Change in volume per atom, maximum gap near the Fermi level, distance to the site's neighbours and maximum atomic spin moment calculated for point defects in crystals that contain oxygen

The following table contains change in volume per atom, maximum gap near the Fermi level, distance to the site's neighbours and maximum atomic spin moment for 11 point defects in crystals that contain oxygen. The values were calculated with the unnamed code at the PBEsol level.

```
crystal     crystal structure                      defect  change in volume (%)  max. gap near the Fermi level (eV)  mean distance to neighbours (Å)  max. spin moment of an atom (μB)
SrTiO3       cubic perovskite                      25% Gd                 8.867                                2.16                           2.1301                             6.540
SiO2                   P3_221                    8.33% Li                 7.396                                4.71                           1.8175                             0.525
YAlO3                     R32  Sn-doped, cell of 40 atoms                 2.458                                2.15                           2.2300                             0.149
Mg2SiO4                 P-3m1                    12.5% In                 1.958                                4.15                           2.0363                             0.183
Li2AlGaO4              C222_1                    12.5% Ti                 1.144                                3.85                           1.8764                             0.400
SrSc2O4                  Cmcm   K-doped, cell of 42 atoms                 0.375                                2.82                           2.5989                             0.114
Ti3Pb2O8                 C2/m  Sb-doped, cell of 26 atoms                 0.312                                1.64                           2.0096                             0.166
ZnAl2O4                spinel  Co-doped, cell of 28 atoms                -0.034                                1.04                           1.9452                             2.413
MgCr2O4              I4_1/amd   N-doped, cell of 28 atoms                -0.162                                0.88                           1.9396                             2.296
Zn2CuAs2O8                P-1   P-doped, cell of 26 atoms                -2.019                                0.96                           1.5570                             0.613
BaZrO3       cubic perovskite  Fe-doped, cell of 40 atoms                -2.220                                1.07                           1.9990                             3.132
```

The change in volume per atom is mostly larger where the maximum gap near the Fermi level is larger. Against this trend, the change in volume per atom of Mg2SiO4 with 12.5% In (1.958 %) is smaller than that of SrTiO3 with 25% Gd (8.867 %), even though the maximum gap near the Fermi level of Mg2SiO4 with 12.5% In (4.15 eV) is larger than that of SrTiO3 with 25% Gd (2.16 eV).